For this exercise we calculated the lattice parameter a, band gap and formation energy of 7 crystals of space group Pmmm with MS-B86bl, using VASP 6.6.1, and collected the results in the table. The column with the mean atomic mass comes straight from the formula, not from the calculations.

```
crystal    a (Å)  mean atomic mass (u)  band gap (eV)  formation energy (eV/atom)
TiSi3O8   2.7409                  21.7           1.43                      −2.564
Si3GeO8   2.7313                  23.7           4.32                      −2.248
Si3SnO8   2.8192                  27.6           3.36                      −2.107
AlInSe2   3.6661                  74.9           0.00                      −0.437
AlFeNiIr  3.3622                  83.4           0.00                      −0.448
AlCoNiIr  3.5724                  84.2           0.00                      −0.402
AlNiCuIr  2.9882                  85.4           0.00                      −0.399
```

In most cases, the crystal with the larger band gap has the smaller lattice parameter a. The tendency does not hold for Si3SnO8 and TiSi3O8. The band gap of Si3SnO8 is larger, 3.36 eV against 1.43 eV, but its lattice parameter a, 2.8192 Å, is larger than that of TiSi3O8, 2.7409 Å. Of the crystals in the table, AlInSe2 has the largest lattice parameter a, 3.6661 Å, and Si3GeO8 has the smallest, 2.7313 Å.